**Crystals of space group P31m and their calculated lattice parameter c and band gap**

All lattice parameter c and band gap values for the 9 crystals of space group P31m below were calculated in CP2K at the PBE+D3(BJ) level.

| crystal | c (Å) | band gap (eV) |
|---|---|---|
| Al2GaB3P3N3 | 5.32 | 1.2 |
| Si5PbC6 | 5.21 | 2.2 |
| Cd3Te2S | 7.32 | 0.3 |
| Si5SnC6 | 5.17 | 2.5 |
| Cd3Te2Se | 7.42 | 0.4 |
| Al3Ga3Sb3As2P | 6.84 | 0.2 |
| Hg6Te3SeS2 | 7.33 | 0.0 |
| Si5GeC6 | 5.09 | 2.4 |
| Al3Ga3Sb3AsP2 | 6.80 | 0.2 |

Of all the crystals in the table, Cd3Te2Se shows the largest lattice parameter c (7.42 Å) and Si5GeC6 the smallest (5.09 Å). The lattice parameter c and the band gap tend to move in opposite directions: where the lattice parameter c is larger, the band gap is mostly smaller. The tendency does not hold for every pair. Cd3Te2Se has the larger lattice parameter c (7.42 Å against 6.84 Å for Al3Ga3Sb3As2P), yet its band gap of 0.4 eV is larger than that of Al3Ga3Sb3As2P, at 0.2 eV.